Crystals that contain antimony and their formation energy, maximum atomic spin moment and volume per atom

The table that follows gathers 13 crystals that contain antimony together with their formation energy, maximum atomic spin moment and volume per atom. The values are not measured but calculated, with PBE+U as implemented in VASP 6.6.1.

```
crystal       structure  formation energy (eV/atom)  max. spin moment of an atom (μB)  volume per atom (Å³)
Eu3AlSb3           Cmce                       -0.87                              6.74                  33.9
Eu5Al2Sb6          Pbam                       -0.81                              6.74                  32.4
Gd8BiSb5            I-4                       -0.99                              7.12                  29.5
Gd10CoSnSb4        I422                       -0.72                              7.24                  28.0
EuFe4Sb12          Im-3                       -0.18                              6.76                  23.0
K2Fe2Sb2O7        P-3m1                       -1.84                              4.18                  19.7
Gd2Fe3Cu9Sb7        P-6                       -0.06                              6.96                  18.1
CoSb2O4        P4_2/mbc                       -1.64                              2.72                  16.0
K3Mn2SbO6          C2/m                       -1.95                              4.61                  14.3
K3V2SbO6           C2/m                       -2.00                              2.62                  14.0
V3Mn2Sb3O14        R-3m                       -2.02                              4.60                  11.6
CrCo4SbO8          C2/m                       -1.69                              2.92                  11.4
Mn6CrSbO12         C2/m                       -1.91                              4.01                  10.8
```

Looking down the table, I see that the crystals with a higher formation energy mostly show a larger maximum atomic spin moment too. Consider CoSb2O4 and K3Mn2SbO6. The formation energy is -1.64 eV/atom for CoSb2O4 and -1.95 eV/atom for K3Mn2SbO6, so CoSb2O4 has the higher formation energy. Its maximum atomic spin moment, however, is smaller: 2.72 μB, as against 4.61 μB. With a formation energy of -2.00 eV/atom, K3V2SbO6 is very close to V3Mn2Sb3O14 at -2.02 eV/atom. The maximum atomic spin moment, on the other hand, is 2.62 μB for K3V2SbO6 and 4.60 μB for V3Mn2Sb3O14.